Crystals of space group I4/mcm: formation energy and density

Here are 12 crystals of space group I4/mcm, each with its formation energy and density. The numbers come from calculations with r2SCAN, run in VASP 6.6.1.

```json
[
  {"crystal": "Cs3MgBr5", "formation energy (eV/atom)": -2.066, "density (g/cm³)": 3.75},
  {"crystal": "NiMo2", "formation energy (eV/atom)": 0.101, "density (g/cm³)": 9.93},
  {"crystal": "CsAgF3", "formation energy (eV/atom)": -2.101, "density (g/cm³)": 5.66},
  {"crystal": "AlPd3", "formation energy (eV/atom)": -0.646, "density (g/cm³)": 9.85},
  {"crystal": "BaPbO3", "formation energy (eV/atom)": -1.954, "density (g/cm³)": 8.24},
  {"crystal": "Mn5SiB2", "formation energy (eV/atom)": -0.353, "density (g/cm³)": 6.64},
  {"crystal": "W2Si", "formation energy (eV/atom)": -0.136, "density (g/cm³)": 15.18},
  {"crystal": "NbV4Si3", "formation energy (eV/atom)": -0.538, "density (g/cm³)": 5.82},
  {"crystal": "Al2Pt", "formation energy (eV/atom)": -0.720, "density (g/cm³)": 8.60},
  {"crystal": "CsHF2", "formation energy (eV/atom)": -2.424, "density (g/cm³)": 3.93},
  {"crystal": "In2Ag", "formation energy (eV/atom)": -0.045, "density (g/cm³)": 8.31},
  {"crystal": "TlAgI2", "formation energy (eV/atom)": -0.652, "density (g/cm³)": 6.84}
]
```

W2Si has the highest density in the table. The lowest belongs to Cs3MgBr5. Crystals with a higher density tend to have a higher formation energy as well. Compare Al2Pt with Mn5SiB2. The density is 8.60 g/cm³ for Al2Pt and 6.64 g/cm³ for Mn5SiB2. The formation energy is -0.720 eV/atom for Al2Pt and -0.353 eV/atom for Mn5SiB2. So Al2Pt has the higher density but the lower formation energy.